**Computed substitution energy, distance to the site's neighbours and maximum gap near the Fermi level of mercury-doped crystals**

All values in the table below are results of calculations with r2SCAN in the unnamed code. They give the substitution energy, distance to the site's neighbours and maximum gap near the Fermi level of 11 mercury-doped crystals.

| crystal | crystal structure | defect | substitution energy (eV) | mean distance to neighbours (Å) | max. gap near the Fermi level (eV) |
|---|---|---|---|---|---|
| GaAgTe2 | I-42d | Hg-doped, cell of 32 atoms | 1.2 | 2.81 | 0.678 |
| Cu3AsS4 | Pmn2_1 | Hg-doped, cell of 32 atoms | 1.2 | 2.56 | 0.496 |
| AlAgSe2 | I2_12_12_1 | Hg-doped, −1.5% biaxial strain in the (100) plane, cell of 32 atoms | 1.2 | 2.82 | 1.240 |
| ScTlS2 | P6_3/mmc | Hg-doped, cell of 32 atoms | 1.4 | 3.19 | 1.065 |
| InAgSe2 | I-42d | Hg-doped, cell of 40 atoms | 1.8 | 2.66 | 0.346 |
| InS | Pnnm | Hg-doped, cell of 32 atoms | 2.0 | 2.69 | 1.361 |
| InAg2BiS4 | Pmn2_1 | Hg-doped, cell of 32 atoms | 2.2 | 2.57 | 1.375 |
| ZnCN2 | I-42d | Hg-doped, cell of 48 atoms | 2.5 | 2.27 | 3.040 |
| Al6GaP7 | Cm | Hg-doped, cell of 42 atoms | 2.8 | 2.52 | 1.769 |
| TiZnO3 | R-3 | Hg-doped, cell of 40 atoms | 3.3 | 2.32 | 3.244 |
| AlGaO3 | R-3 | Hg-doped, cell of 40 atoms | 7.0 | 2.23 | 3.509 |

The distance to the site's neighbours and the substitution energy tend to move in opposite directions across the table. An exception is Hg-doped InS compared with Hg-doped Cu3AsS4. Although Hg-doped InS has the larger distance to the site's neighbours, 2.69 Å against 2.56 Å, its substitution energy of 2.0 eV is higher than the 1.2 eV of Hg-doped Cu3AsS4.